### Overview of volume per atom and density in crystals of space group P6/mmm

Values of volume per atom and density were calculated for 10 crystals of space group P6/mmm using PBEsol+D3 in GPAW and are tabulated here. Unlike the other columns, the mean atomic mass follows from the formula alone.

| crystal | mean atomic mass (u) | volume per atom (Å³) | density (g/cm³) |
|---|---|---|---|
| Hf | 178 | 20.85 | 14.2 |
| WB2 | 68 | 8.53 | 13.3 |
| HfB2 | 67 | 9.66 | 11.5 |
| Fe2Ge | 61 | 12.04 | 8.5 |
| Ti | 48 | 15.78 | 5.0 |
| NbB2 | 38 | 8.91 | 7.1 |
| ZrB2 | 38 | 9.90 | 6.3 |
| CrB2 | 25 | 7.34 | 5.6 |
| TiB2 | 23 | 8.24 | 4.7 |
| MgB2 | 15 | 9.29 | 2.7 |

There is a positive tendency: where the density is higher, the mean atomic mass is usually higher. The tendency does not hold for NbB2 and Ti. Although NbB2 has a higher density (7.1 g/cm³ against 5.0 g/cm³), its mean atomic mass is lower (38 u against 48 u). With a volume per atom of 15.78 Å³, the atoms of Ti occupy more space than those of NbB2, which need 8.91 Å³. This outweighs their larger mass and makes Ti the less dense crystal. The density increases monotonically along the group series TiB2 4.7 g/cm³, ZrB2 6.3 g/cm³, HfB2 11.5 g/cm³. Of the crystals in the table, Hf has the highest density, at 14.2 g/cm³, and MgB2 has the lowest density, at 2.7 g/cm³.